For each of 19 crystals of space group R3m that contain sulfur, the following table gives the formation energy and mean nearest-neighbour distance as calculated with PET-OMAD-S in UPET.

```
crystal	formation energy (eV/atom)	mean nearest-neighbour distance (Å)
BiS3	0.110	2.557
Cd4Hg4Te3Se4S	-0.310	2.644
ZnHgTeS	-0.339	2.448
ZnHg2PbS4	-0.342	2.496
GeSnSeS	-0.350	2.717
BePb3SeS3	-0.401	2.527
Pb5Te2Se2S	-0.462	3.060
Pb4TeSeS2	-0.489	3.017
Cd3GeS4	-0.490	2.573
Zn5Te2Se2S	-0.553	2.455
Mg3Hg4Se5S2	-0.649	2.563
Be3HgSe2S2	-0.675	2.185
Mg2Cd6Se5S3	-0.697	2.737
AlTlSeS	-0.746	2.661
Mg2Hg2SeS3	-0.758	2.485
ScCdPS	-0.834	2.481
Mg2Zn3S5	-1.052	2.350
Hf4SeS7	-1.562	2.540
SrCaTeS	-1.914	2.987
```

The lowest formation energy is found for SrCaTeS (−1.914 eV/atom), the highest formation energy for BiS3 (0.110 eV/atom). Within this set, the mean nearest-neighbour distance does not follow the formation energy in any obvious way.